# Mean nearest-neighbour distance and surface energy for films that contain germanium

The table below lists 10 films that contain germanium with their mean nearest-neighbour distance and surface energy. All values were calculated with PET-MAD-S 1.6 in UPET 0.3.1.

```
crystal,crystal structure,film,mean nearest-neighbour distance (Å),surface energy (J/m²)
SiGeO4(001),P2_1,7.0 Å,1.620,1.705
TiGe2(100),Fddd,5.0 Å,2.482,1.533
Li2MgGe2Sn(11-20),R3m,4.5 Å,2.646,0.619
SnGeSiC(11-20),R3m,3.8 Å,1.997,0.974
VMoGe4(100),P2_1/m,6.3 Å,2.550,1.753
NbWSi2Ge2(100),C2/m,8.1 Å,2.562,1.577
CoNiGe2(010),Pmc2_1,11.9 Å,2.304,2.098
TaGe2(11-20),P6_222,4.1 Å,2.611,1.392
Si3GeSnC3(11-20),P3m1,5.0 Å,1.929,1.337
RhGe(100),Pnma,8.5 Å,2.431,2.040
```

Sorting by surface energy does not bring any clear order into mean nearest-neighbour distance for this set. The surface energy ranges from 0.619 J/m² for Li2MgGe2Sn(11-20) up to 2.098 J/m² for CoNiGe2(010). Averaged over the 3 crystals that contain tin, the surface energy is 0.977 J/m², compared with 1.728 J/m² for the rest.